Calculations with PBEsol in VASP gave the Grüneisen parameter and minimum optical phonon frequency of 7 crystals that contain gallium. The table shows the results.

```
crystal,Grüneisen parameter at 300 K,min. optical phonon at Γ (cm⁻¹)
AlGa2Sb3 (P3m1),0.6,41.65
Ga3Sb2P (Imm2),0.7,51.91
Ga2BAs3 (P3m1),0.8,56.18
Ga3As2N (I-4m2),1.0,63.90
GaB2SbAs2 (I-4m2),0.8,85.47
LiGa3 (Cu3Au type),1.9,97.19
ScGaPd2 (Heusler),2.5,97.98
```

Crystals with a larger Grüneisen parameter mostly have a higher minimum optical phonon frequency as well. An exception is Ga3As2N. Its Grüneisen parameter of 1.0 is larger than the 0.8 of GaB2SbAs2. Its minimum optical phonon frequency of 63.90 cm⁻¹ is lower than the 85.47 cm⁻¹ of GaB2SbAs2.

Of all crystals here, ScGaPd2 has the largest Grüneisen parameter, with 2.5. At the other end is AlGa2Sb3, with 0.6. We can split the table in two. The 3 crystals that contain antimony average 0.7 in Grüneisen parameter. The others average 1.6.